For 7 crystals of space group R3, the mean nearest-neighbour distance and elastic constant C13 listed here come from calculations with PBE, carried out in VASP 6.6.1.

| crystal | mean nearest-neighbour distance (Å) | C13 (GPa) |
|---|---|---|
| Li2NbAsO6 | 1.92 | 17.4 |
| Ti2GaCuO6 | 1.92 | 95.8 |
| NaTiAgWO6 | 1.98 | 68.2 |
| KNaTaNbO6 | 2.08 | 77.7 |
| LaSc3O6 | 2.11 | 89.2 |
| ScIn3O6 | 2.13 | 103.5 |
| Co3PdSi4 | 2.35 | 141.0 |

Broadly speaking, a higher elastic constant C13 goes hand in hand with a larger mean nearest-neighbour distance in this table. Not every crystal follows suit. Although Ti2GaCuO6 exceeds KNaTaNbO6 in elastic constant C13, with 95.8 GPa against 77.7 GPa, its mean nearest-neighbour distance of 1.92 Å is smaller than that of KNaTaNbO6, which is 2.08 Å. These calculations say nothing about whether each crystal can be made in practice, and a few of them have so far existed only on paper.